Calculations with PBEsol in the unnamed code gave the band gap and ionisation energy of 9 films with (100) faces, which are collected in this table.

| crystal | crystal structure | film | band gap (eV) | ionisation energy (eV) |
|---|---|---|---|---|
| Ga2InAs3(100) | Imm2 | 6.1 Å | 0.3 | 5.0 |
| GaInSb2(100) | Pmn2_1 | 6.7 Å | 0.3 | 4.7 |
| Ag3AsS4(100) | Pmn2_1 | 15.5 Å | 0.8 | 5.6 |
| CdAg2SiS4(100) | I-42m | 13.8 Å | 0.9 | 6.1 |
| Cd2SiSnP4(100) | I-4 | 5.8 Å | 1.0 | 4.9 |
| MgZn4O5(100) | I-4 | 7.2 Å | 1.3 | 6.0 |
| Zn5Se2S3(100) | C2 | 17.3 Å | 1.3 | 5.7 |
| GeO2(100) | rutile | 17.7 Å | 1.9 | 8.3 |
| Sc2O3(100) | C2/m | 16.9 Å | 3.8 | 6.6 |

- The ionisation energy tended to follow the band gap. Crystals whose band gap was larger generally showed a higher ionisation energy.
- Cd2SiSnP4(100) and Ag3AsS4(100) went against this. With a band gap of 1.0 eV, Cd2SiSnP4(100) exceeded Ag3AsS4(100), at 0.8 eV, yet the ionisation energy of Cd2SiSnP4(100) was 4.9 eV and thus lower than the 5.6 eV of Ag3AsS4(100).
- Averaged over the 3 crystals that contain oxygen, the band gap was 2.3 eV. For the rest it was 0.8 eV.